Computed band gaps of crystals that contain strontium

For 10 crystals that contain strontium, the table gives band gaps. The values come from HSE06@PBE calculations run in GPAW. Before these calculations, all structures had been relaxed with PBE. The mean atomic mass follows directly from each formula and is not a result of the calculations.

```
crystal    structure  band gap (eV)  mean atomic mass (u)
Sr2ZnMoO6      Fm-3m          4.016                    43
SrZrO3          Cmcm          5.372                    45
SrY2SnO6         R32          2.763                    48
Sr2ZrSnO6       Pmna          4.112                    48
SrHBr         P4/nmm          4.998                    56
BaSrIn2O5         Cc          2.216                    59
SrCaGe          Pnma          0.869                    67
SrPSe3        P2_1/c          3.059                    71
CsSrBr3         Pnma          5.597                    92
CsSrI3            P1          4.544                   120
```

At the top of the range in band gap stands CsSrBr3 with 5.597 eV. At the bottom stands SrCaGe with 0.869 eV. The band gap and the mean atomic mass of these crystals vary independently, as far as the table shows.